The following table gives the band gap and effective hole mass of 6 sheets that contain lead, as calculated with r2SCAN+rVV10 in VASP.

| crystal | form | band gap (eV) | hole mass (mₑ) |
|---|---|---|---|
| PbO | 4 layers | 1.8 | 2.61 |
| PbBr2 | 3 layers | 3.0 | 1.19 |
| ZnPbO2 | 2 layers | 1.4 | 0.55 |
| SnPbTe2 | 3 layers | 0.3 | 0.12 |
| PbI2 | single layer | 2.9 | 1.12 |
| PbBi2Te4 | single layer | 1.3 | 0.27 |

- Of the crystals in the table, PbBr2 had the largest band gap, at 3.0 eV, and SnPbTe2 the smallest, at 0.3 eV.
- The effective hole mass and the band gap tended to rise together: where the effective hole mass was larger, the band gap was usually larger as well.
- This did not hold for PbO and PbBr2. The effective hole mass of PbO, 2.61 mₑ, exceeded that of PbBr2, 1.19 mₑ, but the band gap of PbO was smaller, at 1.8 eV against 3.0 eV.